### Crystals of space group P3m1: density of states near the Fermi level, formation energy and mean nearest-neighbour distance

Let's look at 10 crystals of space group P3m1. We use Quantum ESPRESSO 7.5 with PBE to calculate their density of states near the Fermi level, formation energy and mean nearest-neighbour distance, and the table sums them up. The formula alone fixes the mean atomic mass, so that column needs no calculation.

```
crystal      DOS within 0.2 eV of the Fermi level (states/eV per atom)  formation energy (eV/atom)  mean nearest-neighbour distance (Å)  mean atomic mass (u)
AlMoN2                                                            0.76                     -0.6131                                 1.92                    38
VMoN2                                                             0.43                     -0.7810                                 2.11                    44
AlGa2BAs2N2                                                       0.09                     -0.1792                                 1.95                    44
NbRuCN                                                            0.64                     -0.1152                                 2.09                    55
CoPtRuSi6                                                         0.36                     -0.3881                                 2.36                    58
ZrTa2NbN4                                                         0.43                     -0.8639                                 2.01                    75
NiPdGe                                                            0.53                     -0.2930                                 2.43                    79
InCuAg                                                            0.28                      0.0949                                 2.75                    95
In3NiAg                                                           0.29                     -0.0466                                 2.74                   102
Hg2BiBr                                                           0.41                     -0.1130                                 2.91                   173
```

Of all these crystals, ZrTa2NbN4 shows the lowest formation energy at -0.8639 eV/atom, while InCuAg reaches 0.0949 eV/atom, the highest formation energy here. If we compare any two crystals, the one with the larger mean nearest-neighbour distance most often has the higher formation energy as well.

Take VMoN2 and AlGa2BAs2N2. The mean nearest-neighbour distance of VMoN2 is larger, 2.11 Å against 1.95 Å, but its formation energy, -0.7810 eV/atom, is lower than that of AlGa2BAs2N2, -0.1792 eV/atom. Another pair that doesn't fit is CoPtRuSi6 and NbRuCN. If you put their numbers side by side, the mean nearest-neighbour distance is 2.36 Å for CoPtRuSi6 and 2.09 Å for NbRuCN, so CoPtRuSi6 has the larger mean nearest-neighbour distance. The formation energy, though, is -0.3881 eV/atom for CoPtRuSi6 and -0.1152 eV/atom for NbRuCN, which makes it lower for CoPtRuSi6. VMoN2 and NbRuCN have almost the same mean nearest-neighbour distance, 2.11 Å and 2.09 Å, but their formation energy differs clearly: -0.7810 eV/atom against -0.1152 eV/atom.